Listed here are 11 point defects in crystals that contain tantalum together with their density of states near the Fermi level and defect formation energy, as calculated in VASP 6.6.1 at the r2SCAN+D3(BJ) level.

\begin{tabular}{lrrrr}
\hline
crystal & crystal structure & defect & DOS within 0.4 eV of the Fermi level (states/eV per atom) & defect formation energy (eV) \\
\hline
Ta2W2TeS7 & P3m1 & S vacancy (site 5 of 7), cell of 35 atoms & 0.294 & 3.063 \\
HfTaTe4 & P-3m1 & Hf vacancy, cell of 23 atoms & 0.585 & 4.579 \\
TaMoSeS3 & P3m1 & Ta vacancy, cell of 23 atoms & 0.190 & 4.242 \\
TaMoS4 & P-6m2 & Ta-on-Mo antisite, cell of 24 atoms & 0.447 & -0.708 \\
TaWTeS3 & P3m1 & Te vacancy, cell of 23 atoms & 0.367 & 2.170 \\
TaSe2 & P6\_3/mmc & O interstitial, cell of 25 atoms & 0.404 & -1.454 \\
Ta2Mo2Se7S & P3m1 & Ta vacancy (next to 3 S and 3 Se), cell of 35 atoms & 0.268 & 4.256 \\
TaPt3Se4S4 & P3m1 & Pt vacancy (site 1 of 3), cell of 35 atoms & 0.413 & 4.124 \\
TaMoSe2S2 & P-6m2 & Mo vacancy, cell of 23 atoms & 0.637 & 5.561 \\
Ta2Se & P4/nmm & B interstitial, cell of 25 atoms & 0.523 & 0.998 \\
TaWS4 & P-6m2 & S vacancy (next to 3 Ta), cell of 23 atoms & 0.201 & 3.031 \\
\hline
\end{tabular}

The defect formation energy and the density of states near the Fermi level do not appear to be related in any consistent way here. The highest defect formation energy here belongs to the Mo vacancy in TaMoSe2S2 (5.561 eV), and the lowest to the O interstitial in TaSe2 (-1.454 eV). The defects are neutral, and their energies are for atoms exchanged with the pure elements.